The table below lists the bulk modulus and shear modulus of 11 crystals that contain cobalt. All values were calculated with SevenNet-l3i5 in SevenNet 0.13.0.

```
crystal,structure,bulk modulus (GPa),shear modulus (GPa)
TiCoSi4,Amm2,137.18,32.0
MgMnCo2Ag2,P2_1/m,103.65,35.4
VCoNiSi6,I4mm,167.24,37.0
SrZrCo4Ge4,C2/m,121.73,43.2
MnAlCoNi,P4mm,176.55,50.2
Ti3CoPd2Ge3,Amm2,152.86,52.0
Zr2CoNi3Si4,C222,184.91,57.4
Co2Ni2CuPd3,Pmm2,171.13,59.1
Ta3Co3SiGe2,P-62m,204.96,67.8
CoPd3,Cu3Au type,189.09,68.2
CoRh,Fd-3m,165.78,82.6
```

It can be seen that bulk modulus and shear modulus mostly rise together: the crystals with a higher bulk modulus usually have a higher shear modulus. An exception to this tendency is formed by Zr2CoNi3Si4 and CoRh. The bulk modulus of Zr2CoNi3Si4 is higher (184.91 GPa against 165.78 GPa), yet its shear modulus (57.4 GPa) is lower than that of CoRh (82.6 GPa). A further exception is found for VCoNiSi6 and Ti3CoPd2Ge3. The higher bulk modulus is held by VCoNiSi6 (167.24 GPa against 152.86 GPa), yet its shear modulus is lower: 37.0 GPa compared with 52.0 GPa for Ti3CoPd2Ge3.